# Calculated surface energy and mean nearest-neighbour distance of films that contain ruthenium

Below are 11 films that contain ruthenium with their surface energy and mean nearest-neighbour distance. All values are calculated, with PET-OMAD-S in UPET 0.3.1.

| crystal | crystal structure | film | surface energy (J/m²) | mean nearest-neighbour distance (Å) |
|---|---|---|---|---|
| RhRu(100) | C2 | 12.6 Å | 3.002 | 2.59 |
| Ta3Ru(110) | P4/mmm | 6.8 Å | 2.734 | 2.69 |
| Al2Ru(100) | I4/mmm | 6.2 Å | 2.486 | 2.52 |
| HfRu(110) | CsCl type | 6.8 Å | 2.389 | 2.72 |
| V2Ru3Ge2(11-20) | R3m | 10.4 Å | 2.157 | 2.45 |
| AlGaRu2(110) | P4/mmm | 8.4 Å | 2.042 | 2.55 |
| RuSb2(100) | Pnnm | 12.0 Å | 1.746 | 2.57 |
| RuTe2(100) | Pnnm | 13.4 Å | 1.494 | 2.57 |
| In3Ru(001) | P4_2/mnm | 11.1 Å | 1.414 | 2.65 |
| BaRu2As2(101) | I4/mmm | 7.8 Å | 1.313 | 2.59 |
| LiGa2Ru(110) | Heusler | 8.6 Å | 1.065 | 2.53 |

The surface energy and the mean nearest-neighbour distance do not appear to be related in any clear way here. The surface energy ranges from 1.065 J/m² for LiGa2Ru(110) to 3.002 J/m² for RhRu(100).